**Results for crystals that contain gallium, density and volume per atom**

Below you'll find density and volume per atom of 9 crystals that contain gallium, as calculated with MACE-MPA-0 in MACE. The column for mean atomic mass doesn't depend on the calculations at all, only on the formula.

| crystal | density (g/cm³) | mean atomic mass (u) | volume per atom (Å³) |
|---|---|---|---|
| AlGa2SbP4 (P-4m2) | 3.77 | 51.51 | 22.70 |
| Ga2InSb2P (I-4m2) | 5.18 | 88.13 | 28.25 |
| Ti4GaSn (P-3m1) | 6.09 | 63.32 | 17.27 |
| AlGa5Sb3N3 (Pm) | 4.76 | 65.24 | 22.74 |
| Ga5Sb4As (Imm2) | 5.29 | 91.06 | 28.56 |
| Ga2AsN (P-4m2) | 5.56 | 57.09 | 17.06 |
| GaTlSe2 (I4/mcm) | 6.40 | 108.01 | 28.00 |
| Ga3As2N (I-4m2) | 5.41 | 62.17 | 19.08 |
| Ga3SbAsP (P3m1) | 4.91 | 72.80 | 24.61 |

For Ga2AsN the volume per atom is 17.06 Å³, the smallest in the set, whereas Ga5Sb4As reaches 28.56 Å³, the largest. In general, a larger volume per atom comes with a higher mean atomic mass in this table.

Compare AlGa2SbP4 with Ti4GaSn: AlGa2SbP4 has the larger volume per atom, 22.70 Å³ against 17.27 Å³, while its mean atomic mass of 51.51 u is lower than the 63.32 u of Ti4GaSn. Averaged over the 3 crystals that contain nitrogen, the volume per atom is 19.63 Å³, compared with 24.90 Å³ for the rest.